The values below are effective electron masses of 6 crystals that contain iodine, computed with MS2 as implemented in GPAW. Before these calculations, all structures had been relaxed with PBE. The column for mean atomic mass is derived from the formula alone. Whether each of these crystals can be made is not shown by calculations of this kind. Some of them exist only on paper.

| crystal | electron mass (mₑ) | mean atomic mass (u) |
|---|---|---|
| RbSnIBr2 (P4/mmm) | 0.08 | 98.18 |
| CsRb2KI2Br2 (I-4m2) | 0.41 | 94.57 |
| RbSrIBr2 (P4/mmm) | 0.41 | 91.96 |
| RbGeIBr2 (P4/mmm) | 0.09 | 88.96 |
| CsK3I2Br2 (I4/mmm) | 0.41 | 82.98 |
| Na3ICl2 (P-3m1) | 0.40 | 44.46 |

The effective electron mass does not follow the mean atomic mass in any clear way here.